What follows is a table of 7 films with (10-10) faces that contain nickel. The maximum atomic spin moment and work function given for each were calculated in GPAW 26.7.0 with PBEsol.

```
crystal            crystal structure                    film  max. spin moment of an atom (μB)  work function (eV)
MnNiTe2(10-10)                 P-3m1                  13.9 Å                              3.52                4.67
Cr3NiSb4(10-10)                P-3m1                  10.3 Å                              2.87                4.75
FeNi(10-10)                     R-3m                   3.6 Å                              2.80                4.70
CoNi(10-10)                     R-3m                   4.9 Å                              1.86                4.78
Al2CoNiCu2(10-10)                  –  7 Å, Co at the surface                              1.02                4.89
NiPd(10-10)                     R-3m                   6.1 Å                              0.89                5.04
NiCu(10-10)                     R-3m                   5.0 Å                              0.59                4.86
```

A larger maximum atomic spin moment mostly goes together with a smaller work function in this table, although some crystals depart from this. Cr3NiSb4(10-10) is an exception: its maximum atomic spin moment is larger than that of FeNi(10-10) (2.87 μB against 2.80 μB), yet its work function is larger, 4.75 eV against 4.70 eV. The largest work function in the table belongs to NiPd(10-10) (5.04 eV), the smallest to MnNiTe2(10-10) (4.67 eV).